Calculated density and volume per atom of crystals that contain caesium

The table below gives the density and volume per atom of 13 crystals that contain caesium, as calculated with rSCAN in GPAW. The mean atomic mass given in the table is determined by the composition alone and does not derive from the calculations.

\begin{tabular}{lrrr}
\hline
crystal & mean atomic mass (u) & density (g/cm³) & volume per atom (Å³) \\
\hline
CsBr (CsCl type) & 106 & 4.386 & 40.285 \\
Cs2IF (P4/mbm) & 103 & 4.117 & 41.519 \\
Cs2TeBr6 (Fm-3m) & 97 & 4.303 & 37.429 \\
Cs2BrF (P4/mbm) & 91 & 4.253 & 35.597 \\
CsCl (rock salt) & 84 & 3.263 & 42.835 \\
CsLaNi4As4 (C2/m) & 81 & 6.814 & 19.648 \\
Cs2ClF (P4/mbm) & 80 & 4.151 & 32.025 \\
CsF (rock salt) & 76 & 4.652 & 27.109 \\
CsYNi4As4 (C2/m) & 76 & 6.051 & 20.754 \\
CsLiSe (P4/nmm) & 73 & 4.137 & 29.277 \\
CsLaCl4 (R-3m) & 69 & 3.401 & 33.660 \\
CsH (rock salt) & 67 & 3.453 & 32.203 \\
CsCdF3 (cubic perovskite) & 60 & 5.648 & 17.777 \\
\hline
\end{tabular}

At the upper end of the range in density stands CsLaNi4As4, with 6.814 g/cm³. At the lower end stands CsCl, with 3.263 g/cm³. As a rule, the density and the volume per atom move in opposite directions in this table, although individual crystals may depart from this. Compare CsBr and CsLiSe: the density is higher for CsBr (4.386 g/cm³ against 4.137 g/cm³), whereas the volume per atom of CsBr is larger (40.285 Å³ against 29.277 Å³). This does not follow the tendency. CsBr is denser than CsLiSe despite its larger volume per atom. The reason is the heavier average atom of CsBr, 106 u as opposed to 73 u.